Calculated band gap, ionisation energy and electron affinity of single layers

My calculations with LAK in VASP 6.6.1 gave the band gap, ionisation energy and electron affinity of the 18 single layers shown in the table. For the geometry of each crystal I used structures relaxed earlier with PBEsol.

```json
[
  {"crystal": "Zr2Sn2Se5S3", "band gap (eV)": 0.371, "ionisation energy (eV)": 6.413, "electron affinity (eV)": 6.04},
  {"crystal": "ZrSnS4", "band gap (eV)": 0.901, "ionisation energy (eV)": 7.014, "electron affinity (eV)": 6.11},
  {"crystal": "HfSnS4", "band gap (eV)": 1.001, "ionisation energy (eV)": 7.029, "electron affinity (eV)": 6.03},
  {"crystal": "HgBiSeS2", "band gap (eV)": 1.065, "ionisation energy (eV)": 5.177, "electron affinity (eV)": 4.11},
  {"crystal": "CuTe2Cl", "band gap (eV)": 1.126, "ionisation energy (eV)": 5.101, "electron affinity (eV)": 3.98},
  {"crystal": "CuTe2Br", "band gap (eV)": 1.158, "ionisation energy (eV)": 5.162, "electron affinity (eV)": 4.00},
  {"crystal": "WMoTe4", "band gap (eV)": 1.315, "ionisation energy (eV)": 4.739, "electron affinity (eV)": 3.42},
  {"crystal": "W2MoTe6", "band gap (eV)": 1.337, "ionisation energy (eV)": 4.698, "electron affinity (eV)": 3.36},
  {"crystal": "WMoO4", "band gap (eV)": 1.371, "ionisation energy (eV)": 6.844, "electron affinity (eV)": 5.47},
  {"crystal": "GeSnS4", "band gap (eV)": 1.592, "ionisation energy (eV)": 6.921, "electron affinity (eV)": 5.33},
  {"crystal": "PbS", "band gap (eV)": 1.596, "ionisation energy (eV)": 4.358, "electron affinity (eV)": 2.76},
  {"crystal": "GaIn5Te6", "band gap (eV)": 2.037, "ionisation energy (eV)": 5.570, "electron affinity (eV)": 3.53},
  {"crystal": "AgBiCl4", "band gap (eV)": 2.146, "ionisation energy (eV)": 6.503, "electron affinity (eV)": 4.36},
  {"crystal": "In8Te2Se5S", "band gap (eV)": 2.261, "ionisation energy (eV)": 6.035, "electron affinity (eV)": 3.77},
  {"crystal": "Al8Te2Se5S", "band gap (eV)": 2.307, "ionisation energy (eV)": 5.814, "electron affinity (eV)": 3.51},
  {"crystal": "ZnHgBr4", "band gap (eV)": 2.582, "ionisation energy (eV)": 7.147, "electron affinity (eV)": 4.57},
  {"crystal": "PbO", "band gap (eV)": 3.011, "ionisation energy (eV)": 4.792, "electron affinity (eV)": 1.78},
  {"crystal": "BiSbCl6", "band gap (eV)": 3.355, "ionisation energy (eV)": 7.363, "electron affinity (eV)": 4.01}
]
```

Of all the crystals in the table, BiSbCl6 has the highest ionisation energy (7.363 eV) and PbS the lowest (4.358 eV). As far as I can see, the electron affinity tends to be larger where the ionisation energy is higher, with some exceptions. I noticed at least one case that does not fit. With 7.363 eV, the ionisation energy of BiSbCl6 is higher than the 6.413 eV of Zr2Sn2Se5S3, but the electron affinity of BiSbCl6 is smaller, at 4.01 eV against 6.04 eV. Averaged over the 4 crystals that contain tin, the ionisation energy is 6.844 eV. For the remaining crystals the average is 5.665 eV.